Maximum shift of a host atom, defect formation energy and density of states near the Fermi level calculated for carbon interstitials

Calculated values of the maximum shift of a host atom, defect formation energy and density of states near the Fermi level for 13 carbon interstitials are summarized below. The calculations used PBE as implemented in the unnamed plane-wave code.

| crystal | crystal structure | defect | max. shift of a host atom (Å) | defect formation energy (eV) | DOS within 0.4 eV of the Fermi level (states/eV per atom) |
|---|---|---|---|---|---|
| TaMoN2 | P-3m1 | C interstitial, cell of 33 atoms | 0.611 | 3.844 | 0.4 |
| Sb | R-3m | C interstitial, cell of 33 atoms | 0.666 | 3.512 | 0.3 |
| Be12Pt | I4/mmm | C interstitial, cell of 53 atoms | 0.533 | 3.128 | 0.2 |
| La2C3 | I-43d | C interstitial, cell of 41 atoms | 0.394 | 2.998 | 0.5 |
| Ge | R-3 | C interstitial, cell of 33 atoms | 0.858 | 2.613 | 0.2 |
| Al6CoNi3Ru2 | Cmmm | C interstitial, cell of 37 atoms | 0.337 | 2.555 | 0.4 |
| Nb5C2N3 | Cm | C interstitial, cell of 31 atoms | 0.152 | 1.930 | 0.3 |
| TiSi | Pnma | C interstitial, cell of 33 atoms | 0.173 | 1.657 | 0.4 |
| W3Mo | Cmmm | C interstitial, cell of 37 atoms | 0.364 | 1.613 | 0.6 |
| AlNi | R-3m | C interstitial, cell of 33 atoms | 0.106 | 1.599 | 0.5 |
| Ti5Se4 | I4/m | C interstitial, cell of 28 atoms | 0.854 | 1.504 | 0.7 |
| Zr2Ni | I4/mcm | C interstitial, cell of 25 atoms | 0.423 | 0.208 | 1.1 |
| V5Si3 | P6_3/mcm | C interstitial, cell of 33 atoms | 0.062 | -2.610 | 0.8 |

In general, the defect formation energy is lower where the density of states near the Fermi level is higher, with some exceptions. Compared with the C interstitial in Ge, the C interstitial in TaMoN2 has a higher density of states near the Fermi level (0.4 states/eV per atom versus 0.2 states/eV per atom) but a defect formation energy that is higher (3.844 eV versus 2.613 eV), contrary to the general tendency. The highest defect formation energy in the table belongs to the C interstitial in TaMoN2 (3.844 eV), and the lowest to the C interstitial in V5Si3 (-2.610 eV).